Density of states near the Fermi level and maximum atomic spin moment for a set of crystals that contain manganese

For 15 crystals that contain manganese, the density of states near the Fermi level and maximum atomic spin moment were calculated with AM05, using SIESTA 5.4.2. The values are given in the table below. The geometries were taken from an earlier relaxation with PBEsol. The values of the mean atomic mass follow directly from the chemical formula and are not calculated results.

\begin{tabular}{lrrr}
\hline
crystal & DOS within 0.2 eV of the Fermi level (states/eV per atom) & max. spin moment of an atom (μB) & mean atomic mass (u) \\
\hline
MnCo3Pd2Pt2 (Pmmm) & 1.5 & 2.76 & 104.3 \\
RbMnTe2 (I-4m2) & 0.4 & 4.08 & 98.9 \\
Mn5Ni2Pt3 (P4/mmm) & 0.7 & 3.72 & 97.7 \\
MnFePd6 (Fm-3m) & 0.8 & 3.93 & 93.7 \\
LaMn2Ge2 (I4/mmm) & 0.6 & 2.07 & 78.8 \\
MnInNi2 (Heusler) & 0.7 & 3.53 & 71.8 \\
MnGaNiRh (Pmmm) & 0.4 & 3.58 & 71.6 \\
Mn2PI (R-3m) & 0.8 & 2.65 & 66.9 \\
ZrMnNi2 (Amm2) & 0.8 & 3.48 & 65.9 \\
MnCo2Ni4Ru (Pmm2) & 1.4 & 2.82 & 63.6 \\
LaMnSi2 (Cmcm) & 0.5 & 1.88 & 62.5 \\
MnCo3Ni (R3m) & 1.4 & 1.53 & 58.1 \\
MnFeCo2Ni4 (Pmm2) & 1.1 & 2.76 & 57.9 \\
MnSi (P2\_13) & 0.8 & 0.91 & 41.5 \\
MnN (wurtzite) & 0.8 & 1.18 & 34.5 \\
\hline
\end{tabular}

Crystals with a higher mean atomic mass mostly have a larger maximum atomic spin moment as well. MnCo3Pd2Pt2 and MnGaNiRh run against this tendency. Although MnCo3Pd2Pt2 has the higher mean atomic mass (104.3 u, compared with 71.6 u for MnGaNiRh), its maximum atomic spin moment of 2.76 μB is smaller than the 3.58 μB of MnGaNiRh.